# Table of density, shear modulus and Poisson's ratio for crystals of three elements

For 6 crystals of three elements, the table gives the density, shear modulus and Poisson's ratio as calculated with rev-vdW-DF2 in VASP.

| crystal | structure | density (g/cm³) | shear modulus (GPa) | Poisson's ratio |
|---|---|---|---|---|
| TiPbBr6 | P312 | 4.653 | 4.38 | 0.328 |
| MgH2O2 | P-3m1 | 2.415 | 42.36 | 0.195 |
| Cd3H4O5 | P-3m1 | 5.393 | 19.05 | 0.336 |
| ZrSeS | P-3m1 | 4.710 | 24.43 | 0.217 |
| AlInSe2 | Cm | 4.562 | 15.58 | 0.256 |
| AgAuS2 | C2/m | 7.546 | 13.01 | 0.354 |

With 7.546 g/cm³, AgAuS2 has the highest density of all, while the density of MgH2O2, 2.415 g/cm³, is the lowest in the table. Crystals with a higher Poisson's ratio tend to have a higher density as well, though not without exception. The tendency does not hold for TiPbBr6 and ZrSeS. Although TiPbBr6 has a higher Poisson's ratio (0.328, compared with 0.217), its density is lower: 4.653 g/cm³ against 4.710 g/cm³.